This table covers 8 crystals of space group I4/mcm that contain tellurium. For each crystal it gives lattice parameter c, band gap and mean nearest-neighbour distance, as calculated with r2SCAN in the unnamed code.

```
crystal  c (Å)  band gap (eV)  mean nearest-neighbour distance (Å)
RbInTe2  7.455           1.48                               3.0582
KInTe2   7.388           1.36                               3.0481
InTlTe2  7.279           0.92                               3.0337
NaInTe2  7.250           1.02                               3.0105
InTe     7.208           0.19                               3.0238
KAlTe2   6.968           2.16                               2.8593
NaGaTe2  6.856           0.56                               2.8448
AlInTe2  6.749           0.16                               2.8253
```

Of the crystals in the table, RbInTe2 has the largest lattice parameter c, at 7.455 Å. The smallest lattice parameter c belongs to AlInTe2, at 6.749 Å. The mean nearest-neighbour distance and the lattice parameter c tend to rise together in this table. One exception is InTe. Its mean nearest-neighbour distance of 3.0238 Å exceeds the 3.0105 Å of NaInTe2. Its lattice parameter c, 7.208 Å, is nevertheless smaller than the 7.250 Å of NaInTe2. The series NaInTe2 7.250 Å, KInTe2 7.388 Å, RbInTe2 7.455 Å differs in one element only, taken from one group. Each step down raises the lattice parameter c.